# Results for films that contain selenium: mean nearest-neighbour distance and surface energy

The table lists 11 films that contain selenium with their mean nearest-neighbour distance and surface energy. All values were calculated with MACE-MPA-0 in MACE.

| crystal | crystal structure | film | mean nearest-neighbour distance (Å) | surface energy (J/m²) |
|---|---|---|---|---|
| MgZnSe2(10-10) | R-3m | 5.5 Å | 2.443 | 0.29 |
| Ti2GaSeS2(100) | C2 | 10.6 Å | 2.448 | -0.03 |
| TlNi2Se2(101) | I4/mmm | 11.0 Å | 2.455 | 0.22 |
| LiInSe2(110) | I-42d | 8.4 Å | 2.540 | 0.39 |
| TaNbSe8(100) | P422 | 17.6 Å | 2.613 | 0.06 |
| GaInTeSe(100) | C2 | 12.7 Å | 2.682 | 0.10 |
| Cd5Se2S3(11-20) | R-3m | 5.9 Å | 2.719 | 0.52 |
| Pb6SeS5(110) | P2/m | 11.1 Å | 2.791 | 0.29 |
| BiSeI(010) | Pnma | 8.4 Å | 2.825 | 0.19 |
| TlSe(10-10) | P6_3/mmc | 17.9 Å | 2.890 | 0.06 |
| Pb6Se5S(010) | C2/m | 6.6 Å | 2.985 | 0.40 |

In this table, the surface energy and the mean nearest-neighbour distance show no clear relation. Of all crystals in the table, Pb6Se5S(010) has the largest mean nearest-neighbour distance and MgZnSe2(10-10) the smallest.